**Calculated net spin moment per atom and band gap on the k-point mesh of crystals of space group P6_3mc**

Take 11 crystals of space group P6_3mc. Their net spin moment per atom and band gap on the k-point mesh, as listed below, were obtained from r2SCAN calculations in VASP. All structures had already been relaxed with PBE+U. The values here were calculated on those structures. Gaps under 0.1 eV are given as zero.

| crystal | net moment per atom (μB) | gap on the k-point mesh (eV) |
|---|---|---|
| ScMn3ZnO8 | 0.769 | 0.0 |
| Mn3Zn2SbO8 | 0.000 | 0.0 |
| RbFe4SbO7 | 0.000 | 0.0 |
| Li2NbNi3O8 | 0.214 | 0.0 |
| K6FeO4 | 0.432 | 0.0 |
| MnBi4O8 | 0.231 | 0.0 |
| NiAg6O4 | 0.000 | 0.1 |
| NiHg3O4 | 0.000 | 0.3 |
| Na6FeO4 | 0.000 | 0.5 |
| NbCr3Cu2O8 | 0.643 | 0.7 |
| MnTl6O4 | 0.455 | 0.8 |

Put the band gap on the k-point mesh next to the net spin moment per atom. No clear pattern shows up in this set. Now split the table. 3 crystals contain nickel. Their mean net spin moment per atom is 0.071 μB. The others average 0.316 μB.